### Crystals of space group Pnma: mean nearest-neighbour distance, formation energy and density

Calculations with SevenNet-l3i5 in SevenNet 0.13.0 gave the mean nearest-neighbour distance, formation energy and density of 16 crystals of space group Pnma, which are listed here. The mean atomic mass in the table is taken from the chemical formula, not from the calculations.

| crystal | mean nearest-neighbour distance (Å) | formation energy (eV/atom) | density (g/cm³) | mean atomic mass (u) |
|---|---|---|---|---|
| SrHfO3 | 2.183 | -3.3992 | 7.5 | 62.82 |
| CaZrO3 | 2.167 | -3.2496 | 4.5 | 35.86 |
| LaTiO3 | 2.113 | -3.2348 | 6.2 | 46.95 |
| La2S2O | 2.579 | -2.6940 | 5.1 | 71.59 |
| CaZrS3 | 2.613 | -1.7386 | 3.4 | 45.50 |
| ZnSnO3 | 2.043 | -1.4810 | 6.7 | 46.42 |
| In2SnO5 | 2.045 | -1.4526 | 6.0 | 53.54 |
| HfNbP | 2.604 | -0.8588 | 9.7 | 100.79 |
| NbReP | 2.481 | -0.6050 | 11.5 | 103.36 |
| PdSi | 2.457 | -0.5423 | 7.4 | 67.25 |
| CoNiSi | 2.305 | -0.5363 | 7.5 | 48.57 |
| PtGe | 2.517 | -0.4893 | 13.1 | 133.86 |
| Ru2Si | 2.473 | -0.4042 | 9.6 | 76.74 |
| Ni2Ge | 2.392 | -0.3269 | 8.9 | 63.34 |
| NiGe | 2.366 | -0.3224 | 8.0 | 65.66 |
| MnB | 1.993 | -0.2996 | 6.4 | 32.87 |

Of the crystals listed, CaZrS3 has the largest mean nearest-neighbour distance (2.613 Å) and MnB the smallest mean nearest-neighbour distance (1.993 Å). Crystals with a higher mean atomic mass tend to have a larger mean nearest-neighbour distance. The tendency does not hold for NiGe and CaZrS3. Although NiGe has the higher mean atomic mass, 65.66 u compared with 45.50 u, its mean nearest-neighbour distance of 2.366 Å is smaller than the 2.613 Å of CaZrS3.